We calculated the net spin moment per atom and density of states near the Fermi level for 9 crystals that contain vanadium using LDA in SIESTA 5.4.2, and the results are gathered in the table. Unlike the other columns, the mean atomic mass comes from the formula alone and needs no calculation.

| crystal | structure | mean atomic mass (u) | net moment per atom (μB) | DOS within 0.2 eV of the Fermi level (states/eV per atom) |
|---|---|---|---|---|
| NbVO4 | Cmmm | 34.6 | 0.282 | 0.589 |
| VFeO4 | Cmmm | 28.5 | 0.253 | 0.723 |
| VMnZn6 | P4/mmm | 62.3 | 0.187 | 0.414 |
| VPt2S6 | C2/m | 70.4 | 0.127 | 0.432 |
| VSbTe4 | P-6m2 | 113.9 | 0.126 | 0.627 |
| TiVSeS3 | P3m1 | 45.7 | 0.023 | 0.636 |
| VS2 | P6_3/mmc | 38.4 | 0.000 | 0.944 |
| VReSeS3 | P3m1 | 68.7 | 0.000 | 0.934 |
| VSbS4 | P-6m2 | 50.2 | 0.000 | 0.731 |

As a rough rule in this set, the higher the density of states near the Fermi level, the smaller the net spin moment per atom, with some pairs breaking the pattern. There are exceptions, NbVO4 among them. Its density of states near the Fermi level (0.589 states/eV per atom) is higher than that of VMnZn6 (0.414 states/eV per atom), while its net spin moment per atom (0.282 μB) is larger than that of VMnZn6 (0.187 μB).